Using VASP and PBE, I worked out the net spin moment per atom, formation energy and volume per atom of 19 crystals that contain cobalt. The results are gathered in the table. The mean atomic mass in the table follows from the formula alone, not from any calculation.

```
crystal,net moment per atom (μB),formation energy (eV/atom),mean atomic mass (u),volume per atom (Å³)
Cr3Co3IrC7 (Cmcm),0.33,0.60,43.51,9.63
Co3AgW2 (R-3m),0.70,0.45,108.72,13.41
CoPd (Fd-3m),1.06,0.10,82.68,13.36
CoCuPt (P6_3/mmc),0.71,0.10,105.85,13.28
In3Co2Ni (P-3m1),0.30,0.07,86.84,15.54
Co7Ru (Amm2),1.38,0.07,64.20,11.25
V2Co21C6 (Fm-3m),0.59,0.01,48.67,9.40
Co2Mo3C (P4_132),0.36,0.00,69.62,12.46
Fe5CoRh4 (P4/m),2.12,-0.03,74.98,13.17
Zn3Ga4Co7 (R3),0.46,-0.07,63.40,12.39
Co2Pd3Sb2 (Ibam),0.00,-0.18,97.24,15.78
KCo4Sb12 (Im-3),0.00,-0.21,102.11,22.92
BaCo4As6 (C2/c),0.00,-0.24,74.78,17.48
MnFeCo3Si3 (P-31m),0.63,-0.39,46.48,11.76
Hf3Co2Ge (Fd-3m),0.00,-0.48,120.99,16.40
Zn2Co9Ni3P7 (P-6),0.00,-0.49,50.19,11.49
V2CoP2 (Pnnm),0.00,-0.53,44.55,12.39
LuCoB4 (Pbam),0.00,-0.63,46.19,9.12
TiCoP (Pnma),0.00,-1.16,45.92,12.21
```

Averaging the net spin moment per atom gives 0.00 μB for the 3 crystals that contain phosphorus and 0.54 μB for all the others. Crystals with a larger net spin moment per atom mostly turn out to have a higher formation energy as well. The rule does not hold for Fe5CoRh4 compared with Cr3Co3IrC7. Its net spin moment per atom is larger (2.12 μB versus 0.33 μB), but its formation energy is lower (−0.03 eV/atom versus 0.60 eV/atom). MnFeCo3Si3 and In3Co2Ni also go against the trend. With 0.63 μB, the net spin moment per atom of MnFeCo3Si3 is larger than the 0.30 μB of In3Co2Ni, but its formation energy is lower, at −0.39 eV/atom compared with 0.07 eV/atom.